The 7 crystals of space group P4/mmm in the table below were treated with r2SCAN in the unnamed plane-wave code, and their calculated density of states near the Fermi level, elastic constant C13, minimum optical phonon frequency and density are listed.

| crystal | DOS within 0.2 eV of the Fermi level (states/eV per atom) | C13 (GPa) | min. optical phonon at Γ (cm⁻¹) | density (g/cm³) |
|---|---|---|---|---|
| V2AlFe3 | 0.6 | 128.77 | 155.3 | 7.05 |
| Ta3Al5 | 0.4 | 96.01 | 96.3 | 8.71 |
| CaMgHf2P4 | 0.2 | 38.83 | 46.7 | 5.86 |
| ZrAl6W | 0.3 | 55.17 | 124.8 | 5.67 |
| Na4Mg2CS2 | 0.4 | 13.37 | 90.5 | 1.97 |
| Al4Ni3Ru | 0.3 | 143.70 | 164.9 | 6.58 |
| Nb5WMo4 | 0.6 | 143.42 | 45.7 | 10.26 |

Broadly speaking, the elastic constant C13 follows the density: where one is higher, the other is usually higher. Ta3Al5 and Al4Ni3Ru depart from this pattern: with 8.71 g/cm³ against 6.58 g/cm³, Ta3Al5 has the higher density, yet its elastic constant C13 of 96.01 GPa is lower than the 143.70 GPa found for Al4Ni3Ru.